**Calculated formation energies of crystals that contain gallium**

For 13 crystals that contain gallium, Quantum ESPRESSO calculations at the PBE level give the formation energies shown below. Mean atomic mass comes from the formula, not from the calculations.

```
crystal,mean atomic mass (u),formation energy (eV/atom)
Ga2In2SbAs2P (C2),83.96,-0.24
Nb3AlGa2N8 (Pm),39.80,-0.70
GaIn2SbAs2 (I-4m2),95.16,-0.19
YAl2GaO6 (R3),30.86,-2.74
GaInBiP (R3m),106.12,-0.10
GaBPN (R3m),31.38,-0.43
Zn2Al2GaInO8 (C2/m),35.52,-2.07
Al2GaP2N (I-4m2),33.27,-0.59
Al3GaIn2Sb6 (Cm),92.57,-0.15
Ga5SbAs2P2 (R3m),68.22,-0.30
Ga4BAs5 (R3m),66.43,-0.16
Sc2AlGaIn2N6 (Pm),41.69,-0.66
Al2GaInN4 (P1),36.82,-0.75
```

The formation energy is highest for GaInBiP, at -0.10 eV/atom, and lowest for YAl2GaO6, at -2.74 eV/atom. The mean atomic mass is mostly higher where the formation energy is higher. Compare GaBPN with Nb3AlGa2N8. With -0.43 eV/atom, GaBPN has the higher formation energy (against -0.70 eV/atom), yet its mean atomic mass of 31.38 u is lower than the 39.80 u of Nb3AlGa2N8. Al2GaP2N likewise runs against the trend. Its formation energy of -0.59 eV/atom is higher than the -0.75 eV/atom of Al2GaInN4, while its mean atomic mass of 33.27 u is lower than the 36.82 u of Al2GaInN4. The 7 crystals that contain aluminium have a mean formation energy of -1.09 eV/atom. The others average -0.24 eV/atom.